# Results on bulk modulus and elastic constant C13 for crystals that contain aluminium

Below are the bulk modulus and elastic constant C13 of 9 crystals that contain aluminium. All values come from PET-OMat-S calculations run in UPET.

```
crystal,bulk modulus (GPa),C13 (GPa)
Al5Fe3 (P4/mmm),149.3,99
AlNi2Cu2 (R-3m),149.3,99
Al2Ga3InN6 (R3),165.0,79
Al4CuPd (P4/mmm),98.8,79
AlCo5Ag6 (P3m1),115.4,76
Al4As2PN (P-42m),88.5,65
AlBSbN (R3m),105.2,39
Ba2NbAlSe6 (P4/mmm),55.4,36
Al2GaAs3 (P3m1),64.1,30
```

- Among these crystals, Al2Ga3InN6 has the highest bulk modulus (165.0 GPa) and Ba2NbAlSe6 the lowest (55.4 GPa).
- With some exceptions, the crystals whose bulk modulus is higher also show a higher elastic constant C13.
- The trend does not hold for Al2Ga3InN6 and Al5Fe3. Although Al2Ga3InN6 has the higher bulk modulus (165.0 GPa against 149.3 GPa), its elastic constant C13 is lower: 79 GPa against 99 GPa.